### Calculated density of states near the Fermi level and maximum atomic spin moment for crystals of space group R3 that contain oxygen

I calculated the density of states near the Fermi level and maximum atomic spin moment of 9 crystals of space group R3 that contain oxygen with LDA in CP2K, and the results are in the table below. The structures used here come from an earlier relaxation with PBEsol, not with the method used for these values. The mean atomic mass column does not come from the calculations but from the chemical formula.

| crystal | DOS within 0.2 eV of the Fermi level (states/eV per atom) | mean atomic mass (u) | max. spin moment of an atom (μB) |
|---|---|---|---|
| Cu2SiGeO6 | 0.6 | 32.38 | 0.62 |
| TiFe2BiO6 | 0.6 | 46.45 | 3.93 |
| TiAl3O6 | 0.5 | 22.48 | 1.00 |
| MgCuGeSnO6 | 0.4 | 37.52 | 0.61 |
| TiCr3O6 | 0.4 | 29.98 | 2.76 |
| TiIn3O6 | 0.3 | 48.83 | 0.38 |
| AlNiBi2O6 | 0.3 | 59.96 | 0.74 |
| Mn3InO6 | 0.3 | 37.56 | 4.07 |
| Ti2MnCuO6 | 0.3 | 31.02 | 3.66 |

In this table, the maximum atomic spin moment and the mean atomic mass are not related in any clear way.

Whether every one of these crystals can be made is not something these calculations can tell us, and a few exist only on paper.